Unnamed-code calculations at the PBEsol level gave the maximum shift of a host atom and outward shift of the neighbours of the 6 point defects in crystals that contain carbon listed here.

<table>
<tr><th>crystal</th><th>crystal structure</th><th>defect</th><th>max. shift of a host atom (Å)</th><th>mean outward shift of neighbours (Å)</th></tr>
<tr><td>HfTa2NbC4</td><td>C2/m</td><td>Nb-on-Ta antisite, cell of 32 atoms</td><td>0.02</td><td>0.01</td></tr>
<tr><td>YRh3C</td><td>Pm-3m</td><td>Y vacancy, cell of 39 atoms</td><td>0.03</td><td>−0.01</td></tr>
<tr><td>TaC</td><td>rock salt</td><td>Ta vacancy, cell of 31 atoms</td><td>0.06</td><td>0.01</td></tr>
<tr><td>Zr2Ta5C7</td><td>C2/m</td><td>Zr vacancy, cell of 27 atoms</td><td>0.12</td><td>0.02</td></tr>
<tr><td>SnC</td><td>P6_3mc</td><td>Sn vacancy (site 4 of 4), cell of 47 atoms</td><td>0.22</td><td>0.21</td></tr>
<tr><td>Nb2Si3C5</td><td>Imm2</td><td>Si vacancy (site 1 of 2), cell of 29 atoms</td><td>0.47</td><td>0.33</td></tr>
</table>

The maximum shift of a host atom is largest for the Si vacancy in Nb2Si3C5 (0.47 Å) and smallest for the Nb-on-Ta antisite in HfTa2NbC4 (0.02 Å). The outward shift of the neighbours tends to be larger where the maximum shift of a host atom is larger. One exception: the Y vacancy in YRh3C has a larger maximum shift of a host atom than the Nb-on-Ta antisite in HfTa2NbC4 (0.03 Å against 0.02 Å), while its outward shift of the neighbours is smaller (−0.01 Å against 0.01 Å). The maximum shift of a host atom averages 0.07 Å over the 3 crystals that contain tantalum and 0.24 Å over all others.